# A table of band gaps for crystals that contain aluminium

This table summarizes band gaps of 7 crystals that contain aluminium, as computed at the mBEEF level with VASP 6.6.1. The structures used here come from relaxations with r2SCAN. No calculation enters the mean atomic mass, which is fixed by the formula.

```
crystal,structure,band gap (eV),mean atomic mass (u)
Al2In2SbAs3,Amm2,0.3,79
AlCo2Ge2,P-3m1,0.0,58
Al2In3As5,I-4m2,0.8,77
Al3NiRu2,Cmmm,0.0,57
Cr4AlGa,P4/nmm,0.0,51
AlAgSe2,P-4m2,1.5,73
Sc2AlInN4,Cm,1.8,36
```

Within this table, band gap gives little indication of mean atomic mass.